# Calculated maximum atomic spin moment and maximum gap near the Fermi level for point defects in crystals that contain indium

The table lists 6 point defects in crystals that contain indium with their maximum atomic spin moment and maximum gap near the Fermi level. All values were calculated with LDA in CP2K 2026.2. A prior relaxation with r2SCAN provided the crystal structures.

```
crystal     crystal structure                                      defect  max. spin moment of an atom (μB)  max. gap near the Fermi level (eV)
InAgO2                   R-3m                  Cd-doped, cell of 28 atoms                             0.079                                 0.3
AlGa2In3N6                 Cm  Ga vacancy (site 2 of 2), cell of 35 atoms                             0.693                                 0.4
AlGaIn2N4                 I-4                                      25% Cd                             0.280                                 0.7
Al2InN3                  P3m1                  Cd-doped, cell of 36 atoms                             0.446                                 0.8
Al3Ga2InN6                 Cm  Al vacancy (site 2 of 3), cell of 35 atoms                             0.684                                 1.5
Al5InN6                    R3  Al vacancy (site 1 of 3), cell of 23 atoms                             0.765                                 2.0
```

Among these crystals, the maximum gap near the Fermi level of the Al vacancy in Al5InN6 is largest, namely 2.0 eV. That of Cd-doped InAgO2 is smallest, namely 0.3 eV. Crystals with a larger maximum gap near the Fermi level tend to have a larger maximum atomic spin moment as well. The rule is not strict. Compare Cd-doped Al2InN3 and the Ga vacancy in AlGa2In3N6. The maximum gap near the Fermi level of Cd-doped Al2InN3 is larger, at 0.8 eV against 0.4 eV. Yet its maximum atomic spin moment is smaller: 0.446 μB against 0.693 μB.